**Results for crystals that contain germanium: volume per atom and density**

We calculate volume per atom and density for 7 crystals that contain germanium with WC, using SIESTA 5.4.2, and list them below. The atomic mass column needs no calculation. Each value derives from the formula. The calculations say nothing about whether all these crystals can be made, and some of them are known only on paper.

| crystal | structure | mean atomic mass (u) | volume per atom (Å³) | density (g/cm³) |
|---|---|---|---|---|
| NiRuSiGe | P2_1 | 65.12 | 12.787 | 8.457 |
| GeBiSbTe4 | I-4m2 | 130.54 | 32.198 | 6.732 |
| ZrHfTiGeO8 | Pmmm | 43.18 | 11.308 | 6.341 |
| Ge2Sb2Te5 | Cm | 114.09 | 30.759 | 6.159 |
| GeTe | NiAs type | 100.11 | 27.139 | 6.126 |
| SrGe4 | I4/mmm | 75.63 | 22.799 | 5.508 |
| GeSn | Pmna | 95.67 | 29.105 | 5.458 |

As a rule, where the volume per atom is larger, the mean atomic mass is higher too. Compare GeSn with GeTe: the volume per atom of GeSn is larger at 29.105 Å³ (against 27.139 Å³), but its mean atomic mass of 95.67 u is lower than the 100.11 u of GeTe. The volume per atom is largest for GeBiSbTe4, at 32.198 Å³, and smallest for ZrHfTiGeO8, at 11.308 Å³.